In this exercise we examine 13 crystals that contain lead. The table reports their shear modulus and heat capacity at 300 K, each calculated with PBEsol as implemented in VASP 6.6.1.

```
crystal            shear modulus (GPa)  isobaric heat capacity at 300 K (J/(K·mol of atoms))
Sn3PbO8 (Immm)                      74                                                  19.3
Si3Pb (Fmm2)                        29                                                  21.8
CaPbF4 (P4/mmm)                     31                                                  23.8
Mg3PbS4 (Pm-3m)                     43                                                  24.4
PbIF (P4/nmm)                       12                                                  24.6
SnPbSeS (R3m)                       32                                                  25.4
SnPbTe2 (R-3m)                      29                                                  25.5
CaPb (P4/mmm)                       20                                                  25.7
LaSn2Pb (P4/mmm)                    29                                                  25.8
Na2CdPb (F-43m)                     14                                                  25.9
LaSnPb2 (P4/mmm)                    26                                                  25.9
LuPd2Pb (Heusler)                   28                                                  25.9
PbCl2 (fluorite)                    13                                                  26.2
```

The heat capacity at 300 K is highest for PbCl2, which reaches 26.2 J/(K·mol of atoms), and lowest for Sn3PbO8, which has 19.3 J/(K·mol of atoms). The shear modulus and the heat capacity at 300 K tend to move in opposite directions: where the shear modulus is higher, the heat capacity at 300 K is mostly lower.

Consider, as a counterexample, LuPd2Pb and PbIF. The shear modulus is 28 GPa for LuPd2Pb and 12 GPa for PbIF, whereas the heat capacity at 300 K is 25.9 J/(K·mol of atoms) and 24.6 J/(K·mol of atoms), so the heat capacity at 300 K of LuPd2Pb is higher despite its higher shear modulus. The tendency also fails for SnPbSeS compared with Si3Pb. The shear modulus of SnPbSeS is higher, 32 GPa as opposed to 29 GPa, yet SnPbSeS has the higher heat capacity at 300 K, 25.4 J/(K·mol of atoms) as against 21.8 J/(K·mol of atoms).